Computed minimum direct gaps for a set of crystals of two elements

We calculated the minimum direct gaps of 15 crystals of two elements at the rSCAN level with GPAW. The values are listed in the table below. The crystal structures had previously been relaxed with PBE. The mean atomic mass listed in the table is not a calculated quantity but follows directly from the chemical formula.

```
crystal     structure  minimum direct gap (eV)  mean atomic mass (u)
RuGe            P2_13                      0.3                 86.85
Si7Sn           P-43m                      0.4                 39.41
TiGe      zinc blende                      0.5                 60.25
InN         rock salt                      0.9                 64.41
ZnTe      zinc blende                      1.6                 96.49
SiC              R-3m                      2.2                 20.05
K2S      antifluorite                      2.8                 36.75
Ga2O3            R-3c                      3.2                 37.49
HfO2         fluorite                      4.3                 70.16
AlN          wurtzite                      4.8                 20.49
SiC       zinc blende                      5.1                 20.05
SiO2           rutile                      6.0                 20.03
AlN         rock salt                      6.1                 20.49
SiO2           P6_222                      6.4                 20.03
BN           wurtzite                      8.9                 12.41
```

There is a general tendency for the mean atomic mass to decrease as the minimum direct gap increases. A comparison of ZnTe and Si7Sn runs against this tendency. ZnTe has the larger minimum direct gap of the two (1.6 eV against 0.4 eV), while its mean atomic mass (96.49 u) is higher than that of Si7Sn (39.41 u). A comparison of HfO2 with SiC (R-3m) gives a further counter-example. Despite its larger minimum direct gap (4.3 eV, against 2.2 eV for SiC (R-3m)), HfO2 shows a mean atomic mass of 70.16 u, which is higher than the value of 20.05 u obtained for SiC (R-3m).